Crystals that contain sulfur: effective hole mass and effective electron mass

For each of 6 crystals that contain sulfur the table gives effective hole mass and effective electron mass from HSE06+D3(BJ) calculations run in the unnamed code. Geometries come from an earlier relaxation with r2SCAN+D3(BJ).

```json
[
  {"crystal": "H8C16S3", "structure": "P2_12_12_1", "hole mass (mₑ)": 4.24, "electron mass (mₑ)": 3.7},
  {"crystal": "H3C4S2NO", "structure": "P-1", "hole mass (mₑ)": 0.77, "electron mass (mₑ)": 1.0},
  {"crystal": "HfTiS4", "structure": "P-3m1", "hole mass (mₑ)": 2.63, "electron mass (mₑ)": 1.0},
  {"crystal": "ZrHfS4", "structure": "P-3m1", "hole mass (mₑ)": 0.75, "electron mass (mₑ)": 0.8},
  {"crystal": "Pt2Sn3S10", "structure": "C2/m", "hole mass (mₑ)": 1.37, "electron mass (mₑ)": 0.7},
  {"crystal": "WMo3S8", "structure": "Imm2", "hole mass (mₑ)": 0.67, "electron mass (mₑ)": 0.6}
]
```

No crystal in the table exceeds H8C16S3 in effective electron mass (3.7 mₑ), and none falls below WMo3S8 (0.6 mₑ). On the whole, the effective hole mass is larger for crystals whose effective electron mass is larger. An exception: H3C4S2NO has a larger effective electron mass than Pt2Sn3S10 (1.0 mₑ against 0.7 mₑ), yet its effective hole mass is smaller (0.77 mₑ against 1.37 mₑ).